Each of the 10 point defects in crystals that contain oxygen in the table was calculated with HSE06 in the unnamed code, and the columns give the change in volume per atom and substitution energy that came out.

\begin{tabular}{lrrrr}
\hline
crystal & crystal structure & defect & change in volume (\%) & substitution energy (eV) \\
\hline
TiO2 & I4\_1/amd & Zn-doped, cell of 30 atoms & 1.0 & 10.94 \\
BaWO4 & I4\_1/a & Ca-doped, cell of 24 atoms & -5.4 & 0.70 \\
IrO2 & P4\_2/mnm & Sr-doped, cell of 24 atoms & 6.1 & -0.54 \\
ZrO2 & P2\_1/c & Ce-doped, cell of 24 atoms & 2.8 & 0.39 \\
Zr3O & P6\_322 & Cl-doped, cell of 24 atoms & 3.2 & 4.35 \\
SrTiO3 & I4/mcm & Ru-doped, cell of 40 atoms & -1.1 & 8.01 \\
Ca3GeO & Pm-3m & S-doped, cell of 40 atoms & 4.4 & 3.47 \\
SrCaRu2O6 & Amm2 & P-doped, cell of 30 atoms & 4.9 & 4.51 \\
Cu2O & Pn-3m & Rh-doped, cell of 24 atoms & 0.4 & 1.13 \\
La2O3 & P-3m1 & V-doped, cell of 45 atoms & -0.6 & 2.73 \\
\hline
\end{tabular}

In this table the substitution energy and the change in volume per atom show no clear relation to each other. The change in volume per atom spans the range from -5.4 % for Ca-doped BaWO4 to 6.1 % for Sr-doped IrO2.

All defects here carry no charge. Their energies are given for atoms exchanged with the pure elements.